# Films that contain tin: mean nearest-neighbour distance, surface energy and density of states near the Fermi level

Each of the 8 films that contain tin in the table was calculated with PBEsol in VASP, and the columns give the mean nearest-neighbour distance, surface energy and density of states near the Fermi level that came out.

```
crystal          crystal structure    film  mean nearest-neighbour distance (Å)  surface energy (J/m²)  DOS within 0.2 eV of the Fermi level (states/eV per atom)
WSnO4(100)                    Cmmm   3.4 Å                               1.9672                    1.7                                                      0.741
NiCu2Sn(100)                  Pmmn   4.3 Å                               2.5106                    1.2                                                      0.686
RuSn2(101)                  I4/mcm   4.2 Å                               2.6415                    1.1                                                      0.875
In6Sn(100)                    C2/m  11.2 Å                               3.1732                    0.5                                                      0.580
CaSn(010)                     Cmcm  11.5 Å                               3.0845                    0.5                                                      0.471
HfSnSe4(001)                I4_1/a  10.3 Å                               2.6224                    0.5                                                      0.262
CoAg2Sn2(11-20)              P-6m2   8.8 Å                               2.6186                    1.0                                                      0.637
AgAuPdSn(100)               Pmn2_1   7.0 Å                               2.8251                    0.9                                                      0.475
```

Among these crystals, HfSnSe4(001) has the lowest density of states near the Fermi level, 0.262 states/eV per atom, while RuSn2(101) has the highest density of states near the Fermi level, 0.875 states/eV per atom. There is a tendency in the table: a higher surface energy mostly comes with a higher density of states near the Fermi level. An example that breaks the trend is WSnO4(100), which has a higher surface energy than RuSn2(101) (1.7 J/m² and 1.1 J/m²) but a density of states near the Fermi level that is lower (0.741 states/eV per atom and 0.875 states/eV per atom).